The values in this table are volume per atom, Fermi velocity and formation energy for 9 crystals that contain titanium, calculated in SIESTA 5.4.2 at the PBEsol level.

| crystal | volume per atom (Å³) | mean Fermi velocity (×10⁵ m/s) | formation energy (eV/atom) |
|---|---|---|---|
| TiVSi (half-Heusler) | 17.585 | 3.3 | 0.4571 |
| Ti2AlAg (P3m1) | 16.397 | 2.6 | -0.1265 |
| TiAl (CsCl type) | 15.820 | 2.7 | -0.2709 |
| Ti2Co (antifluorite) | 15.548 | 2.9 | 0.0143 |
| Ti2AlRu (P3m1) | 15.487 | 2.6 | -0.2528 |
| TiMoSi2 (Pmm2) | 14.354 | 5.2 | -0.4697 |
| TiZn2Ni (Heusler) | 12.843 | 2.9 | -0.2741 |
| TiCo (CsCl type) | 12.755 | 3.3 | -0.4064 |
| TiMoN2 (P-6m2) | 9.711 | 2.1 | -1.4789 |

TiVSi has the largest volume per atom, at 17.585 Å³, while TiMoN2 has the smallest, at 9.711 Å³. In most cases, a crystal whose formation energy is higher also has a volume per atom that is larger. The trend does not hold everywhere. Ti2Co has a higher formation energy than Ti2AlAg (0.0143 eV/atom vs. -0.1265 eV/atom), and still its volume per atom (15.548 Å³) is smaller than that of Ti2AlAg (16.397 Å³). Among the crystals, 3 contain aluminium. Their average volume per atom is 15.901 Å³, against 13.799 Å³ for the rest of the table.